**Calculated maximum zone-centre phonon frequency without LO shift and band gap for crystals of space group P-3m1 that contain chlorine**

What you see in the table are the maximum zone-centre phonon frequency without LO shift and band gap of 8 crystals of space group P-3m1 that contain chlorine, calculated with PBEsol using GPAW. Keep in mind that the mean atomic mass comes from the formula, not from the calculations.

| crystal | max. phonon at Γ, no LO shift (cm⁻¹) | band gap (eV) | mean atomic mass (u) |
|---|---|---|---|
| Cs2AlCuCl6 | 348.2 | 2.2 | 56.90 |
| Cs2ScCuCl6 | 302.8 | 1.7 | 58.70 |
| Cs2GaCuCl6 | 278.7 | 0.8 | 61.18 |
| Sc3Ge2Cl | 271.1 | 0.0 | 52.60 |
| Cs2InCuCl6 | 267.7 | 1.0 | 65.69 |
| RbAgCl2 | 184.2 | 2.4 | 66.06 |
| Cs2NaCl3 | 179.8 | 4.6 | 65.86 |
| KTlCl2 | 157.6 | 3.5 | 78.59 |

In general, a higher maximum zone-centre phonon frequency without LO shift comes with a lower mean atomic mass in this table, with some exceptions. Cs2ScCuCl6 and Sc3Ge2Cl go against the trend. Cs2ScCuCl6 has the higher maximum zone-centre phonon frequency without LO shift of the two (302.8 cm⁻¹ versus 271.1 cm⁻¹), but its mean atomic mass of 58.70 u is higher than the 52.60 u we get for Sc3Ge2Cl. Sc3Ge2Cl and Cs2InCuCl6 have nearly the same maximum zone-centre phonon frequency without LO shift, 271.1 cm⁻¹ and 267.7 cm⁻¹, but their mean atomic mass differs clearly: 52.60 u against 65.69 u. Here is a nice series: Cs2AlCuCl6 348.2 cm⁻¹, Cs2GaCuCl6 278.7 cm⁻¹, Cs2InCuCl6 267.7 cm⁻¹. One element moves down its group, and the maximum zone-centre phonon frequency without LO shift shrinks with each step.

Keep in mind that PBEsol usually gives band gaps smaller than measured.